**Vanadium-doped crystals: calculated distance to the site's neighbours, substitution energy and density of states near the Fermi level**

For each of 18 vanadium-doped crystals, the workflow calculated the distance to the site's neighbours, substitution energy and density of states near the Fermi level with r2SCAN, using the unnamed code. The results are collected in the following table.

```
crystal   crystal structure                     defect  mean distance to neighbours (Å)  substitution energy (eV)  DOS within 0.4 eV of the Fermi level (states/eV per atom)
TiTaC2                 Pmmn  V-doped, cell of 32 atoms                             2.18                       1.3                                                      0.293
HfTi7Si8                 Pm  V-doped, cell of 32 atoms                             2.59                       0.9                                                      0.380
TiAl2              I4_1/amd  V-doped, cell of 24 atoms                             2.79                       0.8                                                      0.458
TiReSi                P-62m  V-doped, cell of 27 atoms                             2.45                       0.7                                                      0.392
TiAl                   C2/m  V-doped, cell of 36 atoms                             2.81                       0.6                                                      0.625
Ta2NbC3               P-3m1  V-doped, cell of 24 atoms                             2.20                       0.5                                                      0.334
TaMoN                P4/nmm  V-doped, cell of 24 atoms                             2.19                       0.4                                                      0.295
MoSi2                I4/mmm  V-doped, cell of 27 atoms                             2.58                       0.3                                                      0.193
TaN                 WC type  V-doped, cell of 36 atoms                             2.20                       0.2                                                      0.045
Ti2MoSi6               C222  V-doped, cell of 36 atoms                             2.62                       0.1                                                      0.298
TiAl6Mo                C2/m  V-doped, cell of 48 atoms                             2.76                       0.1                                                      0.254
Ta2GaC             P6_3/mmc  V-doped, cell of 32 atoms                             2.08                       0.1                                                      0.360
TaNbN2                P-6m2  V-doped, cell of 36 atoms                             2.18                       0.1                                                      0.174
TaW2Si6                C2/m  V-doped, cell of 45 atoms                             2.59                       0.0                                                      0.222
PtMo3                 Pm-3n  V-doped, cell of 32 atoms                             2.88                      -0.5                                                      0.970
Cr23C6                Fm-3m  V-doped, cell of 29 atoms                             2.56                      -0.6                                                      0.785
MoN                  P6_3mc  V-doped, cell of 32 atoms                             2.12                      -1.3                                                      0.394
W2MoN3                   Cm  V-doped, cell of 36 atoms                             2.16                      -2.2                                                      0.509
```

In this table, substitution energy and distance to the site's neighbours show no clear relation to each other. The 7 crystals that contain titanium have a mean substitution energy of 0.6 eV, while the remaining crystals average -0.3 eV.